**Computed formation energy and mean nearest-neighbour distance across crystals of space group Cc**

For 18 crystals of space group Cc, the formation energy and mean nearest-neighbour distance shown below come from calculations with LDA, run in CP2K. Of all the numbers in the table, only the mean atomic mass is fixed by the formula instead of calculated.

```
crystal	formation energy (eV/atom)	mean atomic mass (u)	mean nearest-neighbour distance (Å)
Si3Ge3N8	-0.9697	29.59	1.74
Na4CuO3	-1.2322	25.44	2.05
Si5GeP8	0.0131	32.92	2.23
InCuSeS	-0.5232	72.35	2.34
Si3GeSn2N8	-0.7914	36.17	1.77
SiC3	0.6432	16.03	1.64
Al4As3P	-0.5303	45.46	2.40
ZnSnSbP	-0.0896	84.21	2.45
BiSbSe3	-0.1707	113.53	2.70
AlIn2P3	-0.3515	58.26	2.40
GaCuTeS	-0.4606	73.23	2.34
Si3Sn3N8	-0.6675	39.46	1.79
BiSbTe3	-0.0301	142.71	2.92
MgZnSeS	-1.0376	50.18	2.37
Al3BP4	-0.4419	26.96	2.15
Al3AsP2	-0.5889	36.30	2.36
Si5GeN8	-1.3206	23.22	1.73
AlInBSb3	0.1433	86.32	2.42
```

As a rule, mean nearest-neighbour distance and mean atomic mass rise together in this table. The tendency has exceptions, among them Al4As3P and GaCuTeS. Although the mean nearest-neighbour distance of Al4As3P is larger, at 2.40 Å against 2.34 Å, its mean atomic mass is lower: 45.46 u against 73.23 u.

Si5GeP8 and Si3Sn3N8 break the pattern too: Si5GeP8 has the larger mean nearest-neighbour distance of the two (2.23 Å against 1.79 Å), yet its mean atomic mass of 32.92 u is lower than the 39.46 u of Si3Sn3N8. BiSbTe3 tops the list for mean nearest-neighbour distance with 2.92 Å, while SiC3 comes last with 1.64 Å.